### Calculated elastic constant C11 and volume per atom for crystals that contain germanium

Below are elastic constant C11 and volume per atom of 10 crystals that contain germanium. They come from PET-OMat-S calculations run in UPET. The mean atomic mass column is derived from the formula alone.

| crystal | structure | mean atomic mass (u) | C11 (GPa) | volume per atom (Å³) |
|---|---|---|---|---|
| ZnAg2GeTe4 | I-4 | 108.0 | 54 | 31.51 |
| GeSnPbC | P-4m2 | 102.6 | 91 | 24.11 |
| Si3Ge4Sn3 | R3m | 73.1 | 104 | 26.37 |
| Si3Ge5Sn2 | R3m | 68.5 | 110 | 24.98 |
| BeGeAs2 | I-42d | 57.9 | 113 | 20.32 |
| Hf4Pt7Ge6 | Im-3m | 148.0 | 178 | 17.05 |
| GaGeN2 | P6_3/mmc | 42.6 | 181 | 12.32 |
| Hf3Ti2Ge3 | P6_3/mcm | 106.1 | 251 | 17.76 |
| FeCo3Si3Ge | R3 | 48.7 | 331 | 11.28 |
| Ti6CrGeC4 | P-6m2 | 38.3 | 345 | 12.23 |

As a tendency, a larger volume per atom goes with a lower elastic constant C11. Si3Ge4Sn3 and GeSnPbC go against the tendency. The volume per atom is larger for Si3Ge4Sn3, at 26.37 Å³ against 24.11 Å³. Its elastic constant C11 is still higher, at 104 GPa against 91 GPa. Consider GaGeN2 and Ti6CrGeC4. Their volume per atom is almost equal, at 12.32 Å³ and 12.23 Å³. Their elastic constant C11 is not, at 181 GPa and 345 GPa.